### Crystals of space group C2/m: density and volume per atom

For 17 crystals of space group C2/m, the density and volume per atom were obtained from SevenNet-0 calculations carried out with SevenNet, and the results are collected in the following table. Mean atomic masses are fixed by the chemical formula and therefore require no calculation.

| crystal | density (g/cm³) | mean atomic mass (u) | volume per atom (Å³) |
|---|---|---|---|
| Fe3Ni2AgPt6 | 15.24 | 130 | 14.19 |
| Cd8Ni3Ir3 | 11.05 | 118 | 17.73 |
| Fe4Ni3Pt | 10.46 | 74 | 11.80 |
| Ta2Nb4C3 | 9.97 | 86 | 14.24 |
| SiPb3O8 | 8.40 | 65 | 12.81 |
| HfSnO4 | 7.04 | 60 | 14.20 |
| Zn2CdGeSn2O8 | 6.03 | 49 | 13.39 |
| Sr2ZrGeO6 | 5.61 | 44 | 12.87 |
| AlGaTe3 | 5.31 | 96 | 30.02 |
| Zr2SiGeO8 | 5.17 | 34 | 11.01 |
| Li2TaNbO6 | 5.11 | 38 | 12.46 |
| Ti3SiSe8 | 5.10 | 67 | 21.80 |
| SiGe4 | 4.64 | 64 | 22.82 |
| Na5ReO6 | 4.40 | 33 | 12.48 |
| LiCuO2 | 4.36 | 26 | 9.76 |
| Mg4Te2SeS | 4.17 | 58 | 23.07 |
| Sc2O3 | 4.04 | 28 | 11.34 |

The volume per atom is largest for AlGaTe3, with 30.02 Å³, and smallest for LiCuO2, with 9.76 Å³. As a rule, those crystals whose volume per atom is larger also have a mean atomic mass that is higher. An exception is Mg4Te2SeS compared with Fe3Ni2AgPt6. Its volume per atom is larger: 23.07 Å³ versus 14.19 Å³. Its mean atomic mass is lower: 58 u versus 130 u. A further counterexample is provided by Zn2CdGeSn2O8 and Fe4Ni3Pt. Although the volume per atom of Zn2CdGeSn2O8 is larger (13.39 Å³ against 11.80 Å³), its mean atomic mass is lower, at 49 u as opposed to 74 u for Fe4Ni3Pt.